We calculate net spin moment per atom and density of states near the Fermi level for 6 films that contain chromium with LDA, running VASP 6.6.1, and list the results below. The structures come from an earlier relaxation with PBE, a different method from the one used here.

```
crystal	crystal structure	film	net moment per atom (μB)	DOS within 0.2 eV of the Fermi level (states/eV per atom)
MnCrTe2(11-20)	R3m	8.9 Å	1.94	0.95
CrSb2(101)	I4/mcm	8.6 Å	0.73	0.91
CrFeTe2(010)	Imm2	5.7 Å	1.68	0.86
Cr3Fe2B5(001)	–	7 Å, Fe at the surface	0.34	0.73
TiCrN2(110)	P4/mmm	8.4 Å	0.62	0.63
Cr2W3N5(11-20)	–	7 Å, Cr at the surface	0.47	0.57
```

The net spin moment per atom and the density of states near the Fermi level tend to rise together here: a larger net spin moment per atom usually comes with a higher density of states near the Fermi level. CrFeTe2(010) and CrSb2(101) do not fit the tendency. With the larger net spin moment per atom (1.68 μB against 0.73 μB), CrFeTe2(010) still has the lower density of states near the Fermi level (0.86 states/eV per atom against 0.91 states/eV per atom). The net spin moment per atom is largest for MnCrTe2(11-20) (1.94 μB) and smallest for Cr3Fe2B5(001) (0.34 μB).